**Calculated Young's modulus and elastic constant C11 of elemental crystals**

The following table contains the Young's modulus and elastic constant C11 of 7 elemental crystals. All values are calculated, using MACE-MPA-0 in MACE.

```
crystal,structure,Young's modulus (GPa),C11 (GPa)
Rb,bcc,4.91,9
Sb,R-3m,40.44,71
Sn,diamond,29.25,48
Al,fcc,74.33,115
Ir,fcc,584.01,706
Co,hcp,241.25,331
Sr,bcc,11.06,12
```

The Young's modulus ranges from 4.91 GPa for Rb to 584.01 GPa for Ir. The ranking by elastic constant C11 and the ranking by Young's modulus coincide for every crystal in the table.